# Band gaps of crystals that contain gallium

We calculated band gaps for 8 crystals that contain gallium with rVV10, using VASP 6.6.1. The table gives the results. Before the calculations, each structure was relaxed with PBEsol. Mean atomic masses follow from the chemical formulas and are not results of the calculations.

```
crystal,structure,band gap (eV),mean atomic mass (u)
BaAl2Ga2,C2/m,0.00,66.1
SrAl2Ga2,C2/m,0.00,56.2
Ga3Ag,P6_3/mmc,0.00,79.3
Ga3Au,P6_3/mmc,0.00,101.5
Ga3AsP2,Imm2,1.18,57.7
AlGa2N3,I-4m2,2.39,34.7
AlGa2N3,Imm2,2.42,34.7
Ga2O3,R-3c,2.67,37.5
```

A higher mean atomic mass generally goes with a smaller band gap in this set. Against this tendency, Ga2O3 has a higher mean atomic mass than AlGa2N3 (I-4m2) (37.5 u against 34.7 u) and still a larger band gap (2.67 eV against 2.39 eV).